Calculated Poisson's ratio, shear modulus and elastic constant C11 for 9 crystals that contain hafnium are tabulated here. Method: PET-OMat-S, program: UPET.

```json
[
  {"crystal": "HfVF6", "structure": "Fm-3m", "Poisson's ratio": 0.3057, "shear modulus (GPa)": 33, "C11 (GPa)": 203},
  {"crystal": "HfNb6N7", "structure": "R-3m", "Poisson's ratio": 0.3416, "shear modulus (GPa)": 95, "C11 (GPa)": 386},
  {"crystal": "HfNiO3", "structure": "R-3", "Poisson's ratio": 0.2994, "shear modulus (GPa)": 75, "C11 (GPa)": 294},
  {"crystal": "Hf3TiNb2N6", "structure": "P-3m1", "Poisson's ratio": 0.2909, "shear modulus (GPa)": 129, "C11 (GPa)": 430},
  {"crystal": "MgHfAs2", "structure": "I-42d", "Poisson's ratio": 0.3772, "shear modulus (GPa)": 14, "C11 (GPa)": 70},
  {"crystal": "HfZnGa2N4", "structure": "I-42m", "Poisson's ratio": 0.3108, "shear modulus (GPa)": 66, "C11 (GPa)": 202},
  {"crystal": "HfNbRu4Si4", "structure": "P4/mmm", "Poisson's ratio": 0.3606, "shear modulus (GPa)": 60, "C11 (GPa)": 279},
  {"crystal": "Hf2Ni3S2", "structure": "R-3m", "Poisson's ratio": 0.3320, "shear modulus (GPa)": 51, "C11 (GPa)": 189},
  {"crystal": "HfCu", "structure": "CsCl type", "Poisson's ratio": 0.3910, "shear modulus (GPa)": 29, "C11 (GPa)": 143}
]
```

Hf3TiNb2N6 has the highest elastic constant C11 (430 GPa), MgHfAs2 the lowest (70 GPa). Crystals with a higher shear modulus mostly have a higher elastic constant C11. The comparison between HfZnGa2N4 and HfVF6 breaks the pattern. The shear modulus is 66 GPa for HfZnGa2N4 and 33 GPa for HfVF6, but the elastic constant C11 of HfZnGa2N4, 202 GPa, is lower than the 203 GPa found for HfVF6. The mean elastic constant C11 is 365 GPa among the 3 crystals that contain niobium and 184 GPa among the rest. Whether every crystal here can actually be made is not settled by calculations of this kind. Some are known only on paper.